The maximum shift of a host atom and density of states near the Fermi level of 10 point defects in crystals that contain sulfur were calculated with r2SCAN+D3(BJ) in VASP 6.6.1, and the results are collected in the following table.

```
crystal	crystal structure	defect	max. shift of a host atom (Å)	DOS within 0.4 eV of the Fermi level (states/eV per atom)
TiWSe2S2	P-6m2	S-on-W antisite, cell of 24 atoms	0.10	0.47
PtSnSe3S	P3m1	Pt vacancy, cell of 23 atoms	0.79	0.16
TaSnS4	P-3m1	Sn-on-S antisite (next to 3 Ta), cell of 24 atoms	0.35	0.30
Mo3SnS8	P-6m2	Mo vacancy (site 1 of 2), cell of 35 atoms	0.33	0.10
W3MoTe4S4	Pm	S vacancy (site 4 of 4), cell of 23 atoms	0.19	0.30
TiS2	CdI2 type	S vacancy, cell of 26 atoms	0.31	0.35
TaWS4	P-6m2	S vacancy (next to 3 W), cell of 23 atoms	0.04	0.39
HfNbS4	P-3m1	Li interstitial, cell of 25 atoms	0.15	0.37
NbMo3S8	Pmm2	S vacancy (site 2 of 4), cell of 23 atoms	0.05	0.31
TiMoSe2S2	P3m1	F interstitial, cell of 25 atoms	0.75	0.21
```

The maximum shift of a host atom is largest for the Pt vacancy in PtSnSe3S, at 0.79 Å, and smallest for the S vacancy in TaWS4, at 0.04 Å. If we order the crystals by maximum shift of a host atom, the density of states near the Fermi level mostly decreases along the list, so a larger maximum shift of a host atom tends to come with a lower density of states near the Fermi level. One exception is the Li interstitial in HfNbS4 compared with the S vacancy in NbMo3S8. Its maximum shift of a host atom of 0.15 Å exceeds the 0.05 Å of the S vacancy in NbMo3S8, while its density of states near the Fermi level of 0.37 states/eV per atom is higher than the 0.31 states/eV per atom of the S vacancy in NbMo3S8. Among the crystals, 3 contain selenium. Their mean maximum shift of a host atom is 0.55 Å, against 0.20 Å for the others.